## Band gaps of crystals of space group Fm-3m that contain fluorine

Below are band gaps for 14 crystals of space group Fm-3m that contain fluorine. These are calculated values, obtained with PBEsol in FLEUR. Relaxation of the structures was done earlier with r2SCAN, not with the method used here. The atomic mass column is taken from the formula. It was not calculated.

| crystal | mean atomic mass (u) | band gap (eV) |
|---|---|---|
| CaSiF6 | 23 | 7.5 |
| NaPF6 | 21 | 7.5 |
| K2NaAlF6 | 24 | 7.2 |
| Rb2NaAlF6 | 33 | 7.1 |
| Cs2NaAlF6 | 43 | 6.9 |
| Rb2KAlF6 | 35 | 6.6 |
| Na3AlF6 | 21 | 6.1 |
| CaTiF6 | 25 | 4.9 |
| Na3InF6 | 30 | 4.9 |
| Rb2KAsF6 | 40 | 4.5 |
| Cs2NiF6 | 49 | 1.7 |
| HfVF6 | 43 | 1.6 |
| Cs2TeBrF6 | 59 | 0.0 |
| Rb2TeBrF6 | 49 | 0.0 |

A higher mean atomic mass tends to go with a smaller band gap. This is a tendency, not a strict rule. Compare Cs2NaAlF6 with CaTiF6. The mean atomic mass is 43 u for Cs2NaAlF6 and 25 u for CaTiF6. The band gap is 6.9 eV for Cs2NaAlF6 and 4.9 eV for CaTiF6, so Cs2NaAlF6 has the larger band gap despite its higher mean atomic mass. Consider K2NaAlF6 7.2 eV, Rb2NaAlF6 7.1 eV, Cs2NaAlF6 6.9 eV. Only one element differs, moving down a group, and the band gap falls throughout. Of the crystals listed, 6 contain sodium. Their mean band gap is 6.6 eV, against 3.4 eV for the others.

Calculated with PBEsol, band gaps tend to come out smaller than measured.